## Calculated values of shear modulus, elastic constant C44 and lattice parameter a for crystals with the cubic perovskite structure that contain fluorine

The following table contains calculated shear modulus, elastic constant C44 and lattice parameter a for 14 crystals with the cubic perovskite structure that contain fluorine. The calculations were done with PBE in VASP.

```
crystal  shear modulus (GPa)  C44 (GPa)  a (Å)
KCoF3                     26      30.73  4.106
CsHgF3                    17      13.24  4.673
NaMnF3                    22      14.55  4.191
CsMnF3                    28      31.18  4.386
MnTlF3                    24      22.27  4.302
KPdF3                     20      13.06  4.300
CsTlF3                    16      12.27  4.790
LiCdF3                    16       6.77  4.416
RbHgF3                    15       9.58  4.626
KCdF3                     21      13.83  4.470
RbMnF3                    28      27.01  4.300
KMnF3                     27      22.79  4.249
KZnF3                     33      31.51  4.132
RbMgF3                    41      47.27  4.123
```

The lattice parameter a ranges from 4.106 Å for KCoF3 to 4.790 Å for CsTlF3. Crystals with a larger lattice parameter a tend to have a lower shear modulus, although the trend is not without exceptions. This does not hold for CsMnF3 and NaMnF3. Although the lattice parameter a of CsMnF3 is larger (4.386 Å compared with 4.191 Å), its shear modulus of 28 GPa is higher than the 22 GPa of NaMnF3. I also find the tendency broken for RbMnF3 and KCoF3. Here RbMnF3 has a lattice parameter a of 4.300 Å and KCoF3 one of 4.106 Å, so the lattice parameter a of RbMnF3 is larger, but the shear modulus of RbMnF3 is higher, at 28 GPa against 26 GPa. Of the crystals in the table, 3 contain caesium. Their mean lattice parameter a is 4.616 Å, while that of the others is 4.292 Å.